We consider here 11 films with (001) faces, whose minimum direct gap, electron affinity and ionisation energy were computed with HSE06 in VASP 6.6.1 and are listed in the table that follows. All structures had been relaxed beforehand at the PBEsol level.

```
crystal,crystal structure,film,minimum direct gap (eV),electron affinity (eV),ionisation energy (eV)
Sr2Cd3O5(001),–,"12 Å, Sr at the surface",2.3,1.9,3.8
PbSe(001),rock salt,18.5 Å,1.1,3.5,4.7
Si(001),diamond,"10.9 Å, H-capped",1.9,3.6,5.4
TeO2(001),P4_32_12,9.3 Å,3.9,2.4,6.1
TaCuS3(001),Pnma,17.5 Å,1.2,5.0,6.2
ZrTiO4(001),P2/c,7.6 Å,4.0,3.1,7.1
KCl(001),rock salt,18.7 Å,6.3,1.0,7.2
KF(001),rock salt,5.3 Å,6.6,0.9,7.5
BiAsO4(001),I4_1/a,5.8 Å,4.3,4.1,8.2
ZrO2(001),–,"8 Å, O at the surface",5.5,2.6,8.2
HfO2(001),Pbca,15.1 Å,5.0,3.4,8.2
```

On the whole, crystals with a higher ionisation energy also have a larger minimum direct gap, though the tendency is not without exceptions. The tendency does not hold for BiAsO4(001) and KCl(001). Although the ionisation energy of BiAsO4(001) is higher (8.2 eV as against 7.2 eV), its minimum direct gap of 4.3 eV is smaller than the 6.3 eV of KCl(001). A similar departure is seen for TaCuS3(001) relative to Sr2Cd3O5(001): with an ionisation energy of 6.2 eV against 3.8 eV, TaCuS3(001) has the higher value, and yet its minimum direct gap is smaller, 1.2 eV compared with 2.3 eV for Sr2Cd3O5(001). With ionisation energies of 6.1 eV and 6.2 eV, TeO2(001) and TaCuS3(001) are hardly distinguishable in this respect, yet the minimum direct gap is 3.9 eV for the one and 1.2 eV for the other.